### Computed values of volume per atom and transverse speed of sound for crystals of space group Pnma that contain oxygen

My calculations with PBE in the unnamed code gave the volume per atom and transverse speed of sound of the 7 crystals of space group Pnma that contain oxygen shown in the table. I should mention that volumes from PBE are usually slightly larger than measured, which makes the densities slightly too low.

| crystal | volume per atom (Å³) | transverse speed of sound (km/s) |
|---|---|---|
| AlHO2 | 7.6 | 5.79 |
| ScHO2 | 10.1 | 4.24 |
| SrMgO2 | 14.2 | 3.26 |
| GaHO2 | 8.5 | 3.80 |
| SrZnO2 | 14.2 | 3.04 |
| YCoO3 | 10.5 | 3.87 |
| CrHO2 | 8.3 | 4.47 |

Crystals with a higher transverse speed of sound mostly have a smaller volume per atom, though this is a tendency and not a strict rule. For ScHO2 and GaHO2, the relation is reversed. The transverse speed of sound of ScHO2 is higher (4.24 km/s against 3.80 km/s), but its volume per atom is larger (10.1 Å³ against 8.5 Å³). For the 4 crystals that contain hydrogen, I got a mean volume per atom of 8.6 Å³, compared with 13.0 Å³ for all other crystals in the table.